The table covers 11 crystals with the rock-salt structure. Its columns give the minimum direct gaps, computed with revPBE in Elk. The geometries come from an earlier relaxation with PBEsol. Unlike the other values, the mean atomic mass is simply worked out from the formula.

| crystal | minimum direct gap (eV) | mean atomic mass (u) |
|---|---|---|
| PbTe | 0.8 | 167.40 |
| BaTe | 2.0 | 132.47 |
| SrTe | 2.5 | 107.61 |
| CaTe | 2.6 | 83.84 |
| AgI | 2.7 | 117.39 |
| AgBr | 2.8 | 93.89 |
| SrS | 3.0 | 59.84 |
| AgCl | 3.3 | 71.66 |
| LiBr | 5.3 | 43.42 |
| RbCl | 5.4 | 60.46 |
| AlN | 5.7 | 20.49 |

The largest minimum direct gap belongs to AlN, with 5.7 eV. The smallest minimum direct gap belongs to PbTe, with 0.8 eV. Here mean atomic mass and minimum direct gap mostly move in opposite directions. A higher mean atomic mass usually comes with a smaller minimum direct gap. AgI is an exception. Its mean atomic mass is higher than that of SrTe (117.39 u against 107.61 u). Yet its minimum direct gap is larger: 2.7 eV against 2.5 eV. The mean minimum direct gap is 2.0 eV for the 4 crystals that contain tellurium, and 4.0 eV for the rest. Compare SrS and RbCl. The mean atomic mass is nearly equal, 59.84 u against 60.46 u, but the minimum direct gap is not: 3.0 eV for SrS, 5.4 eV for RbCl.